Computed defect formation energy and outward shift of the neighbours of selected point defects in crystals that contain lithium

For 9 point defects in crystals that contain lithium, the defect formation energy and outward shift of the neighbours given here were calculated with SevenNet-l3i5, using SevenNet 0.13.0.

```
crystal     crystal structure                                              defect  defect formation energy (eV)  mean outward shift of neighbours (Å)
Ba6NaLiN2               P-6m2                         N vacancy, cell of 29 atoms                         1.568                                  0.34
Na5LiF6                 P-3m1          Na vacancy (site 3 of 3), cell of 35 atoms                         5.222                                  0.16
NaLiY2O4                 P2_1           O vacancy (site 1 of 4), cell of 31 atoms                         7.302                                  0.12
LiAlSi                 P4/nmm                 Li-on-Si antisite, cell of 24 atoms                         0.279                                  0.10
Li6PBrO5                F-43m                        Br vacancy, cell of 51 atoms                         3.396                                  0.09
LiRuSn4                I4/mcm                 Li-on-Ru antisite, cell of 24 atoms                         0.616                                  0.06
Li2Si                    R-3m  Si-on-Li antisite (13-fold site), cell of 24 atoms                         0.119                                 −0.04
NaLiTa2O6                  R3                 Ta-on-Li antisite, cell of 40 atoms                         3.752                                 −0.08
NaLiTaNbO6                 R3                 Nb-on-Na antisite, cell of 40 atoms                         3.201                                 −0.20
```

The outward shift of the neighbours ranges from −0.20 Å for the Nb-on-Na antisite in NaLiTaNbO6 to 0.34 Å for the N vacancy in Ba6NaLiN2. The outward shift of the neighbours does not appear to follow the defect formation energy in any systematic way for the crystals listed here. The defects are neutral, and their energies refer to atoms exchanged with the pure elements.